# Elastic constant C12 and longitudinal speed of sound computed for crystals of space group P-43m

For 18 crystals of space group P-43m, elastic constant C12 and longitudinal speed of sound were calculated with PBEsol using VASP. The results are given below.

| crystal | C12 (GPa) | longitudinal speed of sound (km/s) |
|---|---|---|
| Si5C3 | 109.1 | 10.4 |
| SnC7 | 162.4 | 10.3 |
| Mg4VN4 | 75.7 | 8.7 |
| Ga3AlN4 | 150.1 | 7.9 |
| Si3P4 | 47.2 | 7.4 |
| Sc3GaN4 | 136.8 | 7.3 |
| SiGe7 | 47.2 | 5.3 |
| LiBF4 | 28.4 | 5.0 |
| Ti4PdPt3Sn4 | 115.6 | 4.8 |
| Ga4SbAs3 | 45.2 | 4.6 |
| Sn5C3 | 70.3 | 4.6 |
| In4Sb3P | 37.3 | 3.7 |
| Mn4Se3S | 31.5 | 3.6 |
| Mg3PbSe4 | 39.2 | 3.4 |
| ZnCd3Te4 | 37.0 | 3.3 |
| Na3CaYTe4 | 23.4 | 3.2 |
| Si3Bi4 | 34.0 | 3.1 |
| Hg4TeSe3 | 43.6 | 2.9 |

The largest value of longitudinal speed of sound is found for Si5C3, the smallest for Hg4TeSe3. The two values are 10.4 km/s and 2.9 km/s. The data show a tendency for a higher longitudinal speed of sound to go with a higher elastic constant C12.

The tendency does not hold for LiBF4 compared with Hg4TeSe3. Although the longitudinal speed of sound of LiBF4 is higher (5.0 km/s against 2.9 km/s), its elastic constant C12, 28.4 GPa, is lower than the 43.6 GPa of Hg4TeSe3. Si3P4 and Ti4PdPt3Sn4 also run counter to the tendency. Of the two, Si3P4 has the higher longitudinal speed of sound (7.4 km/s versus 4.8 km/s), while its elastic constant C12 is lower (47.2 GPa versus 115.6 GPa). The longitudinal speed of sound is almost equal for Si3P4 (7.4 km/s) and Sc3GaN4 (7.3 km/s). The elastic constant C12, however, differs clearly: 47.2 GPa against 136.8 GPa. Of the crystals in the table, 3 contain carbon. Their mean longitudinal speed of sound is 8.4 km/s, compared with 4.9 km/s for the others.